## Table of Fermi velocity and density of states near the Fermi level for crystals of three elements

My calculations with RPBE in the unnamed plane-wave code gave the Fermi velocity and density of states near the Fermi level of the 8 crystals of three elements shown in the table. All structures were taken from an earlier relaxation with PBE. The column with the mean atomic mass only depends on the formula, so it is not a calculated result.

| crystal | mean Fermi velocity (×10⁵ m/s) | mean atomic mass (u) | DOS within 0.2 eV of the Fermi level (states/eV per atom) |
|---|---|---|---|
| NiPtW2 (C2/m) | 4.447 | 155.4 | 0.88 |
| PdPtTe2 (P-3m1) | 5.578 | 139.2 | 0.52 |
| CoPtTe2 (P-3m1) | 4.061 | 127.3 | 0.75 |
| NiPtTe2 (P-3m1) | 5.061 | 127.2 | 0.65 |
| MnPtTe2 (P-3m1) | 5.763 | 126.3 | 0.57 |
| NiPtRu2 (C2/m) | 2.987 | 114.0 | 1.50 |
| Fe2NiPt (C2/m) | 3.165 | 91.4 | 0.85 |
| FeCoNi (P3m1) | 2.477 | 57.8 | 1.20 |

Crystals with a higher Fermi velocity mostly have a lower density of states near the Fermi level, though this is a tendency and not a strict rule. An example that breaks the pattern is NiPtW2 compared with CoPtTe2. Its Fermi velocity (4.447 ×10⁵ m/s) is higher than that of CoPtTe2 (4.061 ×10⁵ m/s), and still its density of states near the Fermi level (0.88 states/eV per atom) is higher than the 0.75 states/eV per atom of CoPtTe2.